Calculated Drude plasma energy, volume per atom and c-axis product of resistivity and mean free path for crystals of two elements

Here are the Drude plasma energy, volume per atom and c-axis product of resistivity and mean free path I got for 13 crystals of two elements. All values were calculated in VASP with r2SCAN.

```
crystal           Drude plasma energy (eV)  volume per atom (Å³)  c-axis product of resistivity and mean free path (×10⁻¹⁶ Ω m²)
IrRu (P4/mmm)                       10.034                13.916                                                             4.1
PdPt (P4/mmm)                        7.639                15.109                                                             4.5
NiTc (P4/mmm)                        7.374                12.272                                                             5.0
MoP (WC type)                        5.500                14.419                                                             9.2
LaC2 (I4/mmm)                        5.744                17.078                                                             9.8
Hf2Mo (I4/mmm)                       5.292                19.732                                                            10.3
Cu2Pt (I4/mmm)                       7.248                12.802                                                            10.4
TiAl (P4/mmm)                        4.974                16.049                                                            10.8
PtGe (wurtzite)                      4.947                18.086                                                            11.4
NbPt2 (I4/mmm)                       4.688                16.249                                                            11.7
TaAs (P-62m)                         2.429                19.945                                                            36.3
TaN (P-62m)                          3.243                11.415                                                            39.1
Al2Re (P6_3/mmc)                     3.619                16.309                                                            40.8
```

IrRu had the highest Drude plasma energy in the table (10.034 eV), and TaAs had the lowest Drude plasma energy (2.429 eV). The c-axis product of resistivity and mean free path and the Drude plasma energy tended to move in opposite directions: where the c-axis product of resistivity and mean free path was larger, the Drude plasma energy was mostly lower. One exception was Cu2Pt: its c-axis product of resistivity and mean free path was larger than that of MoP (10.4 ×10⁻¹⁶ Ω m² against 9.2 ×10⁻¹⁶ Ω m²), yet its Drude plasma energy was higher (7.248 eV against 5.500 eV).